The table below lists the calculated net spin moment per atom and band gap of 15 sheets that contain bromine. All values were obtained with r2SCAN in VASP. The crystal structures used here had previously been relaxed with PBEsol.

| crystal | net moment per atom (μB) | band gap (eV) |
|---|---|---|
| VPBr | 0.20 | 0.00 |
| NiSnBr4 | 0.33 | 0.95 |
| Na2ReBr6 | 0.33 | 1.90 |
| Na2ReI3Br3 | 0.33 | 1.69 |
| Na2ReI4Br2 | 0.33 | 1.64 |
| Na2ReIBr5 | 0.33 | 1.82 |
| Cu2Br3Cl | 0.34 | 0.36 |
| VFeBr6 | 0.38 | 0.00 |
| CrGaS2Br2 | 0.50 | 0.95 |
| NiBrCl | 0.67 | 1.84 |
| CoNiBr4 | 0.83 | 1.27 |
| CrSBr | 1.00 | 1.09 |
| CoBrCl | 1.00 | 1.31 |
| Cr2SBr2O | 1.00 | 1.04 |
| FeBr2 | 1.33 | 0.00 |

Within this set, band gap and net spin moment per atom vary without an evident link. Averaged over the 4 crystals that contain rhenium, the band gap is 1.76 eV. For the remainder, the average is 0.80 eV.